Minimum direct gaps across a set of crystals of space group R-3m

In SIESTA, with optB88-vdW, the minimum direct gaps were calculated for 16 crystals of space group R-3m, and the table reports the results. Before these calculations, all structures were relaxed with PBEsol. Unlike the other columns, the mean atomic mass comes from the formula rather than from the calculations.

| crystal | minimum direct gap (eV) | mean atomic mass (u) |
|---|---|---|
| AlIn4N5 | 0.7 | 56 |
| AlAgO2 | 2.1 | 42 |
| Sc4AlN5 | 1.3 | 28 |
| AlGa4N5 | 1.4 | 38 |
| SrCa4S5 | 3.0 | 41 |
| Mg5Cd2O7 | 2.3 | 33 |
| CsScCl4 | 3.0 | 53 |
| AlCuO2 | 1.2 | 31 |
| LiGaO2 | 4.2 | 27 |
| CsInCl4 | 2.1 | 65 |
| Mg5Hg2O7 | 1.3 | 45 |
| Sc6InN7 | 1.2 | 34 |
| CsLaCl4 | 4.2 | 69 |
| GaInN2 | 0.5 | 53 |
| CsLuCl4 | 4.7 | 75 |
| InAgO2 | 1.1 | 64 |

No clear link between the minimum direct gap and the mean atomic mass appears among these crystals. On average, the minimum direct gap is 3.5 eV for the 4 crystals that contain chlorine and 1.7 eV for the rest.